## Crystals that contain ruthenium: density and volume per atom

For 12 crystals that contain ruthenium, the density and volume per atom were calculated with PBE in VASP and are given in the table. Unlike the other values, the mean atomic mass is obtained from the formula alone.

| crystal | structure | density (g/cm³) | mean atomic mass (u) | volume per atom (Å³) |
|---|---|---|---|---|
| Na4Ru | Pm-3m | 2.0 | 39 | 31.89 |
| LiRu | P4/mmm | 6.7 | 54 | 13.46 |
| Al4Ru3 | P4/mmm | 6.4 | 59 | 15.13 |
| RuSiGe3 | P-6c2 | 6.6 | 69 | 17.51 |
| Mn2RuSe4 | R-3m | 6.7 | 75 | 18.53 |
| Nb3RuC | Pm-3m | 6.1 | 78 | 21.18 |
| Ru4B | Pm-3m | 10.6 | 83 | 13.05 |
| LuRu2Si2 | I4/mmm | 8.8 | 87 | 16.39 |
| ScRu3 | Pm-3n | 9.3 | 87 | 15.49 |
| Ru2Mo | P6_3/mmc | 11.4 | 99 | 14.45 |
| RhRu2 | P4/mmm | 11.4 | 102 | 14.78 |
| Au4Rh5Ru7 | C2 | 14.0 | 126 | 14.87 |

Na4Ru has the largest volume per atom of the table, 31.89 Å³, and Ru4B the smallest, 13.05 Å³. The density mostly decreases as the volume per atom increases. An exception is Au4Rh5Ru7: its volume per atom is larger than that of LiRu (14.87 Å³ against 13.46 Å³), yet its density is higher (14.0 g/cm³ against 6.7 g/cm³). For Au4Rh5Ru7, a larger volume per atom is combined with a higher density than for LiRu. The explanation lies in the atomic masses: on average, the atoms of Au4Rh5Ru7 weigh 126 u, those of LiRu 54 u. A similar volume per atom does not imply a similar density: Al4Ru3 and Au4Rh5Ru7 have 15.13 Å³ and 14.87 Å³ but 6.4 g/cm³ and 14.0 g/cm³.